## Calculated density of states near the Fermi level, maximum atomic spin moment and degree of spin polarisation near the Fermi level of crystals of three elements

Here we look at 7 crystals of three elements. Their density of states near the Fermi level, maximum atomic spin moment and degree of spin polarisation near the Fermi level, as listed below, are results of calculations with LAK, performed in VASP 6.6.1. These calculations start from crystal structures that had been relaxed with LDA.

| crystal | structure | DOS within 0.2 eV of the Fermi level (states/eV per atom) | max. spin moment of an atom (μB) | degree of spin polarisation (%) |
|---|---|---|---|---|
| Mn2FePt3 | Cmmm | 0.49 | 3.86 | 33.5 |
| Mn2FeNi3 | Cmmm | 0.64 | 3.33 | 48.3 |
| MnCoNi2 | C2/m | 0.64 | 3.28 | 55.9 |
| Fe2CoNi | P4/mmm | 0.88 | 3.03 | 70.8 |
| FeCoNi2 | C2/m | 0.71 | 2.91 | 66.1 |
| TaCrC2 | R-3m | 0.33 | 2.35 | 30.3 |
| Al2Co2Ni | P3m1 | 0.68 | 2.04 | 40.7 |

Among these crystals, the maximum atomic spin moment is largest for Mn2FePt3 and smallest for Al2Co2Ni, with values of 3.86 μB and 2.04 μB respectively. For the crystals listed, maximum atomic spin moment and density of states near the Fermi level appear to be unrelated. The 3 crystals that contain manganese have a mean maximum atomic spin moment of 3.49 μB, while the others have a mean of 2.58 μB.